Crystals that contain lead: mean nearest-neighbour distance, density, effective electron mass and minimum direct gap

The table below gives calculated mean nearest-neighbour distance, density, effective electron mass and minimum direct gap for 9 crystals that contain lead, obtained with PBEsol as implemented in VASP.

| crystal | structure | mean nearest-neighbour distance (Å) | density (g/cm³) | electron mass (mₑ) | minimum direct gap (eV) |
|---|---|---|---|---|---|
| Ti3PbO8 | Cmmm | 1.97 | 5.895 | 0.447 | 0.94 |
| Si3Ge2PbN8 | Pm | 1.79 | 5.375 | 0.435 | 1.47 |
| Zn5PbSe3S3 | Cm | 2.38 | 5.252 | 0.202 | 1.50 |
| Cs2PbO3 | Cmc2_1 | 2.39 | 6.505 | 0.449 | 1.58 |
| HfTi2Pb3O9 | P4/mmm | 2.13 | 9.064 | 0.703 | 1.58 |
| Cs4SnPbCl12 | P4/mmm | 2.76 | 3.806 | 0.667 | 1.60 |
| Mg3PbS4 | R3m | 2.49 | 3.389 | 0.754 | 1.69 |
| MgZr2PbO6 | R3m | 2.04 | 5.893 | 0.627 | 2.70 |
| Li2MgPbAsPO8 | P3 | 1.78 | 5.062 | 0.707 | 4.43 |

Of the crystals listed, Ti3PbO8 has the smallest minimum direct gap (0.94 eV) and Li2MgPbAsPO8 the largest (4.43 eV). Crystals with a larger effective electron mass generally also have a larger minimum direct gap, although the pattern is not without exceptions. One counter-example is Ti3PbO8, whose effective electron mass of 0.447 mₑ is larger than the 0.202 mₑ of Zn5PbSe3S3. Even so, its minimum direct gap is smaller, at 0.94 eV compared with 1.50 eV. HfTi2Pb3O9 and MgZr2PbO6 also run against the trend. At 0.703 mₑ, the effective electron mass of HfTi2Pb3O9 is larger than that of MgZr2PbO6, which is 0.627 mₑ. Even so, HfTi2Pb3O9 has the smaller minimum direct gap: 1.58 eV, compared with 2.70 eV for MgZr2PbO6. HfTi2Pb3O9 and Li2MgPbAsPO8 have nearly the same effective electron mass (0.703 mₑ and 0.707 mₑ) but clearly different values of minimum direct gap (1.58 eV and 4.43 eV). Taking only the 3 crystals that contain magnesium, the mean minimum direct gap comes to 2.94 eV. The other crystals give a mean of 1.45 eV.